**Minimum direct gap, formation energy and mean nearest-neighbour distance across a set of crystals that contain titanium**

Using PBEsol calculations run in the unnamed plane-wave code, the minimum direct gap, formation energy and mean nearest-neighbour distance were determined for 12 crystals that contain titanium. The results are shown below. Unlike the other columns, the mean atomic mass does not come from the calculations. It is fixed by the formula of each crystal.

<table>
<tr><th>crystal</th><th>mean atomic mass (u)</th><th>minimum direct gap (eV)</th><th>formation energy (eV/atom)</th><th>mean nearest-neighbour distance (Å)</th></tr>
<tr><td>Zr4TiO10 (R-3m)</td><td>38.18</td><td>2.149</td><td>-3.3454</td><td>2.14</td></tr>
<tr><td>Ba2HfTiO6 (Amm2)</td><td>59.70</td><td>3.057</td><td>-3.3215</td><td>2.12</td></tr>
<tr><td>Zr3TiO8 (Pmmm)</td><td>37.46</td><td>1.806</td><td>-3.3026</td><td>2.13</td></tr>
<tr><td>SrSc2TiO6 (Pmc2_1)</td><td>32.14</td><td>2.413</td><td>-3.2250</td><td>2.04</td></tr>
<tr><td>SrSc2TiO6 (R32)</td><td>32.14</td><td>2.371</td><td>-3.1626</td><td>1.96</td></tr>
<tr><td>Mg2TiO4 (spinel)</td><td>22.92</td><td>4.549</td><td>-2.9545</td><td>1.91</td></tr>
<tr><td>TiSiO4 (P2_1)</td><td>23.32</td><td>4.134</td><td>-2.9328</td><td>1.65</td></tr>
<tr><td>Hf2TiGeO8 (C222)</td><td>50.46</td><td>3.031</td><td>-2.9218</td><td>1.94</td></tr>
<tr><td>ZrTi2Pb3O9 (Pm)</td><td>63.50</td><td>2.247</td><td>-2.4232</td><td>2.02</td></tr>
<tr><td>ZrTi2Pb3O9 (Cmmm)</td><td>63.50</td><td>2.084</td><td>-2.4011</td><td>2.09</td></tr>
<tr><td>LiTiSnBiO6 (R3)</td><td>47.85</td><td>2.285</td><td>-2.0498</td><td>2.02</td></tr>
<tr><td>ZrHfTi2S8 (Pm)</td><td>51.83</td><td>0.420</td><td>-1.4190</td><td>2.46</td></tr>
</table>

In these crystals, a larger minimum direct gap generally goes along with a smaller mean nearest-neighbour distance. The trend does not hold for every pair. For Ba2HfTiO6 the minimum direct gap is 3.057 eV, larger than the 2.247 eV of ZrTi2Pb3O9 (Pm), but the mean nearest-neighbour distance of Ba2HfTiO6 is 2.12 Å, which is larger than the 2.02 Å found for ZrTi2Pb3O9 (Pm). Of the crystals listed, ZrHfTi2S8 has the largest mean nearest-neighbour distance (2.46 Å), while the smallest mean nearest-neighbour distance belongs to TiSiO4 (1.65 Å).